Crystals of three elements and their calculated band gaps

Calculations with HSE06 in VASP 6.6.1 supply the band gaps of the 16 crystals of three elements shown below. These calculations start from structures that had been relaxed with r2SCAN+D3(BJ). The mean atomic mass is not a result of the calculations. It follows directly from the chemical formula.

| crystal | structure | band gap (eV) | mean atomic mass (u) |
|---|---|---|---|
| BaSnF4 | P4/nmm | 4.4 | 55.34 |
| Bi4Sb2Te9 | C2/m | 0.7 | 148.52 |
| ZrHfS4 | C2/m | 1.7 | 66.33 |
| BiSbSe3 | C2/m | 1.0 | 113.53 |
| Hf2SnS6 | C2/m | 1.5 | 74.23 |
| Mo2Se3S | Pmn2_1 | 1.3 | 76.81 |
| Al4Se3S | P3m1 | 1.9 | 47.11 |
| SnPbAs2 | R3m | 0.8 | 118.94 |
| GeSnS4 | P3m1 | 1.4 | 53.26 |
| MoTeSe | Pnma | 1.3 | 100.84 |
| BiSbS3 | C2/m | 1.6 | 85.38 |
| ScSbTe3 | P3m1 | 1.2 | 109.90 |
| In2SeS | Pnma | 1.5 | 85.17 |
| ScInSe3 | P3m1 | 1.8 | 79.34 |
| Sb6Te7Se2 | C2/m | 0.4 | 118.78 |
| In2TeSe | P6_3mc | 0.9 | 109.05 |

Crystals with a larger band gap tend, on the whole, to have a lower mean atomic mass. An exception is found in ScInSe3 and GeSnS4. The band gap of ScInSe3 is larger (1.8 eV against 1.4 eV), but its mean atomic mass, at 79.34 u, is higher than that of GeSnS4, at 53.26 u. The same irregularity appears in the comparison of BiSbS3 with Mo2Se3S. Here the band gap of BiSbS3 (1.6 eV) is larger than that of Mo2Se3S (1.3 eV), and yet the mean atomic mass of BiSbS3 is higher, 85.38 u against 76.81 u.